Results for crystals of space group C2 that contain oxygen: band gaps

We calculated the band gaps of 7 crystals of space group C2 that contain oxygen with PBE+D3(BJ) in GPAW 26.7.0. The table reports the results. The mean atomic mass is not a result of the calculations. It follows directly from the formula.

| crystal | band gap (eV) | mean atomic mass (u) |
|---|---|---|
| Si3GeC2O4 | 2.335 | 24.49 |
| SiGe3C2O4 | 1.680 | 33.40 |
| InAgP2O6 | 1.064 | 38.06 |
| NbI2O | 0.735 | 90.68 |
| Se5O | 0.590 | 68.48 |
| InAuP2O6 | 0.381 | 46.97 |
| CdCu2SnO4 | 0.000 | 52.78 |

As a rule, a higher mean atomic mass goes with a smaller band gap, though the rule need not hold for every pair. The tendency does not hold for NbI2O and InAuP2O6. Although the mean atomic mass is higher for NbI2O, at 90.68 u compared with 46.97 u, its band gap of 0.735 eV is larger than the 0.381 eV of InAuP2O6. The band gap ranges from 0.000 eV for CdCu2SnO4 to 2.335 eV for Si3GeC2O4.

Whether each of these crystals can actually be made is not settled by such calculations. Some are known only on paper.